This table gives band gap and ionisation energy for 20 films with (001) faces. Calculations done in GPAW 26.7.0 at the PBE0@PBE level. Geometry came from an earlier relaxation with PBEsol, not with the method used here.

```
crystal	crystal structure	film	band gap (eV)	ionisation energy (eV)
ZrHfO4(001)	P2_1	5.2 Å	5.125	6.169
Zn3SbP5(001)	–	14 Å, Sb at the surface	2.616	5.201
MgGeO3(001)	C2/c	7.6 Å	4.445	8.337
AlN(001)	rock salt	6.1 Å	5.029	6.085
Ir2SbAsS2(001)	P2_1	11.8 Å	1.620	5.774
LaSbO4(001)	Pbcn	7.7 Å	4.654	7.975
ZnO(001)	rock salt	8.5 Å	3.289	6.933
NbNO(001)	P2_1/c	5.1 Å	3.761	7.907
HfSO(001)	P2_13	11.3 Å	4.024	6.085
GeSnO4(001)	P-42_1m	6.1 Å	3.770	9.676
TaNO(001)	C2/m	19.2 Å	3.599	7.181
CsBSe3(001)	P2_1/c	5.9 Å	3.359	5.561
Al2O3(001)	C2/m	21.9 Å	5.368	8.335
MgTa2O6(001)	P4_2/mnm	9.2 Å	5.316	9.245
ZrO2(001)	Pnma	6.5 Å	6.263	8.221
SiGeO4(001)	P2_1/c	9.4 Å	5.147	8.982
Ba2HfO4(001)	I4/mmm	13.3 Å	4.761	5.311
LiAlO2(001)	P4_12_12	7.8 Å	6.221	8.023
NaPF6(001)	Fm-3m	7.8 Å	10.308	11.819
CaF2(001)	Pnma	7.0 Å	9.558	10.278
```

Sorting by ionisation energy roughly sorts by band gap too. A higher ionisation energy mostly goes with a larger band gap. Not all pairs follow. For ZnO(001), ionisation energy is 6.933 eV and band gap is 3.289 eV. For Ba2HfO4(001), ionisation energy is 5.311 eV and band gap is 4.761 eV. So the higher ionisation energy comes with the smaller band gap here. Band gap runs from 1.620 eV for Ir2SbAsS2(001) up to 10.308 eV for NaPF6(001).